The Young's modulus, Debye temperature, Poisson's ratio and density of 10 crystals of space group R-3m are listed in the table below. All values were calculated at the PET-OMat-S level with UPET.

```
crystal    Young's modulus (GPa)  elastic Debye temperature (K)  Poisson's ratio  density (g/cm³)
Hf3Sn3N8                     210                         421.76            0.306              8.8
Co3Cu                        210                         447.16            0.301              9.0
Ta7Ni6                       232                         340.15            0.308             14.3
Zr2VZn3                      102                         304.43            0.325              7.0
Zr2BC                        250                         551.72            0.269              6.2
Co3Pb2                        69                         194.70            0.328             11.5
Ge5Te3Se2                     74                         252.96            0.231              5.9
CsLuS2                        65                         235.82            0.252              5.5
Pb5TeSe4                      56                         175.16            0.285              7.9
TiMoSi2                       95                         344.05            0.377              5.2
```

The highest Young's modulus in the table is found for Zr2BC (250 GPa), and the lowest for Pb5TeSe4 (56 GPa). A higher Young's modulus is generally accompanied by a higher Debye temperature, although the trend is not strict. An exception is found for Ta7Ni6 and Hf3Sn3N8. The Young's modulus of Ta7Ni6 is higher (232 GPa against 210 GPa), yet its Debye temperature is lower (340.15 K against 421.76 K).